For 9 crystals that contain aluminium, the table gives the minimum direct gaps as calculated with PBE0@PBE in GPAW. Before these calculations, the structures were relaxed with PBEsol. Unlike the other columns, the mean atomic mass is fixed by the formula alone.

```json
[
  {"crystal": "AlGa5Sb6", "structure": "P3m1", "mean atomic mass (u)": 92.18, "minimum direct gap (eV)": 1.359},
  {"crystal": "AlIn2N3", "structure": "P6_3mc", "mean atomic mass (u)": 49.77, "minimum direct gap (eV)": 2.105},
  {"crystal": "Al4Sb3As", "structure": "I-42m", "mean atomic mass (u)": 68.52, "minimum direct gap (eV)": 2.244},
  {"crystal": "Mg2TaAlO6", "structure": "Fm-3m", "mean atomic mass (u)": 35.25, "minimum direct gap (eV)": 3.881},
  {"crystal": "AlBiO4", "structure": "I-4", "mean atomic mass (u)": 49.99, "minimum direct gap (eV)": 4.292},
  {"crystal": "Ga3AlN4", "structure": "Cm", "mean atomic mass (u)": 36.52, "minimum direct gap (eV)": 4.378},
  {"crystal": "SrZrAl2O6", "structure": "P4/mmm", "mean atomic mass (u)": 32.88, "minimum direct gap (eV)": 5.035},
  {"crystal": "Zn2Al3GaO8", "structure": "R-3m", "mean atomic mass (u)": 29.24, "minimum direct gap (eV)": 6.235},
  {"crystal": "NaAlH2CO5", "structure": "Imma", "mean atomic mass (u)": 14.40, "minimum direct gap (eV)": 8.131}
]
```

No crystal in the table exceeds the minimum direct gap of NaAlH2CO5 (8.131 eV), and none falls below that of AlGa5Sb6 (1.359 eV). As a tendency, crystals whose mean atomic mass is higher have a smaller minimum direct gap. The tendency does not hold for Al4Sb3As and AlIn2N3: the mean atomic mass of Al4Sb3As is higher (68.52 u against 49.77 u), but its minimum direct gap, 2.244 eV, is larger than that of AlIn2N3, 2.105 eV. The 5 crystals that contain oxygen have a mean minimum direct gap of 5.515 eV, the others one of 2.522 eV.